I ran SevenNet-0+D3(BJ) calculations in SevenNet for 9 crystals of space group I4/mmm, and the table collects the resulting mean nearest-neighbour distance, density and formation energy. The mean atomic mass is not a result of the calculations. I read it off the formula.

| crystal | mean nearest-neighbour distance (Å) | mean atomic mass (u) | density (g/cm³) | formation energy (eV/atom) |
|---|---|---|---|---|
| Na5Li3F8 | 2.18 | 18.0 | 2.7 | -2.823 |
| Na3Cl2F | 2.49 | 26.5 | 2.3 | -2.189 |
| KCuO | 2.12 | 39.5 | 3.4 | -1.001 |
| Rb2HgF4 | 2.41 | 63.9 | 5.0 | -2.217 |
| Ba3In2O6 | 2.27 | 67.1 | 6.3 | -2.287 |
| Ba4Hf2TiPbO12 | 2.23 | 67.7 | 7.8 | -3.013 |
| Ba4PbO5 | 2.67 | 83.7 | 6.7 | -2.354 |
| Bi2SeO2 | 2.51 | 105.8 | 9.5 | -1.113 |
| HgI | 2.72 | 163.7 | 7.7 | -0.474 |

- I see a general tendency for the mean atomic mass to be higher when the density is higher. It is a tendency, not a law.
- The rule does not hold for Na5Li3F8 compared with Na3Cl2F. Its density is higher (2.7 g/cm³ versus 2.3 g/cm³), but its mean atomic mass is lower (18.0 u versus 26.5 u).
- I find the comparison between Na3Cl2F and Na5Li3F8 instructive. Na3Cl2F has the heavier atoms, but each takes up 19.105 Å³, against 10.906 Å³ in Na5Li3F8. Since density is the mean atomic mass divided by the volume per atom, that larger volume is what makes Na3Cl2F the less dense crystal.
- The densities range from 2.3 g/cm³ for Na3Cl2F up to 9.5 g/cm³ for Bi2SeO2.